The table lists the density of states near the Fermi level, mean nearest-neighbour distance, density and formation energy of 12 crystals of space group P-3m1. I calculated all values with PBE in VASP 6.6.1.

| crystal | DOS within 0.2 eV of the Fermi level (states/eV per atom) | mean nearest-neighbour distance (Å) | density (g/cm³) | formation energy (eV/atom) |
|---|---|---|---|---|
| V2CrWN4 | 0.394 | 2.07 | 9.15 | −0.7741 |
| FeMoP2 | 0.641 | 2.31 | 6.72 | −0.5423 |
| Cr2PdRuP4 | 0.569 | 2.36 | 6.59 | −0.4035 |
| NiPd2Si6 | 0.335 | 2.42 | 5.27 | −0.2279 |
| Al3CuRh | 0.268 | 2.49 | 5.33 | −0.5850 |
| TaNb2P3 | 0.728 | 2.53 | 7.82 | −0.5692 |
| CrPtSe2 | 0.704 | 2.63 | 9.14 | −0.1466 |
| ZnNiSb2 | 0.412 | 2.63 | 7.53 | −0.1383 |
| NbV2 | 1.666 | 2.65 | 6.94 | 0.3302 |
| Ti2Nb | 1.371 | 2.87 | 5.88 | 0.1027 |
| AuSn2Sb | 0.476 | 2.96 | 8.43 | −0.0400 |
| In2Sb3 | 0.472 | 3.09 | 6.41 | 0.0611 |

The formation energy and the mean nearest-neighbour distance tend to move together in this set: crystals with a higher formation energy usually have a larger mean nearest-neighbour distance. FeMoP2 does not follow this: its formation energy is higher than that of Al3CuRh (−0.5423 eV/atom against −0.5850 eV/atom), yet its mean nearest-neighbour distance is smaller (2.31 Å against 2.49 Å).